We consider 9 antimony-doped crystals. Their maximum gap near the Fermi level and distance to the site's neighbours were calculated at the PBEsol level with the unnamed code and are listed in the table.

| crystal | crystal structure | defect | max. gap near the Fermi level (eV) | mean distance to neighbours (Å) |
|---|---|---|---|---|
| Zr2HfTiO8 | C222 | Sb-doped, cell of 36 atoms | 2.4 | 2.09 |
| HfSiC2 | P6_3mc | Sb-doped, +0.8% biaxial strain in the (0001) plane, cell of 32 atoms | 0.8 | 2.16 |
| Na2Ge3P3 | C2/m | Sb-doped, cell of 48 atoms | 1.0 | 2.65 |
| Ga2TeSe2 | I4_1md | Sb-doped, cell of 30 atoms | 0.9 | 2.63 |
| MgS | rock salt | Sb-doped, cell of 54 atoms | 1.5 | 2.76 |
| Ge3Sn3N8 | Pm | Sb-doped, cell of 28 atoms | 0.5 | 2.03 |
| LuScSi2O7 | C2 | Sb-doped, cell of 44 atoms | 2.0 | 2.03 |
| SiGe | zinc blende | Sb-doped, cell of 32 atoms | 0.4 | 2.58 |
| MgSiP2 | I-42d | Sb-doped, cell of 64 atoms | 1.1 | 2.54 |

No systematic connection between the maximum gap near the Fermi level and the distance to the site's neighbours is apparent in these results.